The table below lists the degree of spin polarisation near the Fermi level and Fermi velocity of 9 crystals with the rock-salt structure. All values were calculated with PBEsol in FLEUR. Before these calculations, the crystal structures were relaxed with PBE, which is another method.

| crystal | degree of spin polarisation (%) | mean Fermi velocity (×10⁵ m/s) |
|---|---|---|
| FeN | 48.80 | 2.948 |
| CrN | 69.02 | 2.161 |
| TbO | 91.26 | 0.808 |
| TbS | 93.65 | 0.620 |
| TbTe | 93.77 | 0.537 |
| TbSe | 93.89 | 0.575 |
| NdS | 96.17 | 0.381 |
| HoS | 97.23 | 0.324 |
| ErS | 97.56 | 0.311 |

As a rough trend, the degree of spin polarisation near the Fermi level is lower for crystals whose Fermi velocity is higher. An exception is TbSe: its Fermi velocity is higher than that of TbTe (0.575 ×10⁵ m/s against 0.537 ×10⁵ m/s), yet its degree of spin polarisation near the Fermi level is higher (93.89 % against 93.77 %). The 4 crystals that contain sulfur have a mean degree of spin polarisation near the Fermi level of 96.15 %, while the others have a mean degree of spin polarisation near the Fermi level of 79.35 %.